Crystals of space group Cm and their calculated minimum optical phonon frequency, bulk modulus and Young's modulus

Each of the 12 crystals of space group Cm in the table was calculated with MACE-MPA-0 in MACE 0.3.16, and the rows give the resulting minimum optical phonon frequency, bulk modulus and Young's modulus.

| crystal | min. optical phonon at Γ (cm⁻¹) | bulk modulus (GPa) | Young's modulus (GPa) |
|---|---|---|---|
| B6PN5 | 290.46 | 296.69 | 460.0 |
| W2MoSi4Ge2 | 109.62 | 240.47 | 408.0 |
| HfTi3VN5 | 121.57 | 243.94 | 344.6 |
| Al2Ga3InN6 | 106.01 | 162.75 | 241.1 |
| Mg3Al2SnO8 | 124.10 | 160.86 | 185.2 |
| Al4Rh3 | 79.55 | 101.41 | 126.5 |
| TaSi3Ge2C2 | 74.41 | 109.52 | 119.9 |
| Al5CoPt | 64.36 | 118.43 | 108.4 |
| Ga3SbAsP | 68.22 | 61.40 | 84.1 |
| Zn2CuO3 | 66.99 | 123.19 | 78.8 |
| Ga3BiSbP | 51.09 | 51.26 | 64.2 |
| ZnCuO2 | 65.27 | 119.86 | 64.0 |

In most pairs of crystals, the one with the higher Young's modulus also has the higher minimum optical phonon frequency. The Young's modulus of W2MoSi4Ge2 is higher than that of Mg3Al2SnO8, 408.0 GPa compared with 185.2 GPa, and still its minimum optical phonon frequency is lower: 109.62 cm⁻¹ for W2MoSi4Ge2, 124.10 cm⁻¹ for Mg3Al2SnO8. The highest Young's modulus in this set belongs to B6PN5 (460.0 GPa) and the lowest to ZnCuO2 (64.0 GPa). The calculations describe each crystal as given, but they do not tell whether all of them can be made. Some of them exist only on paper.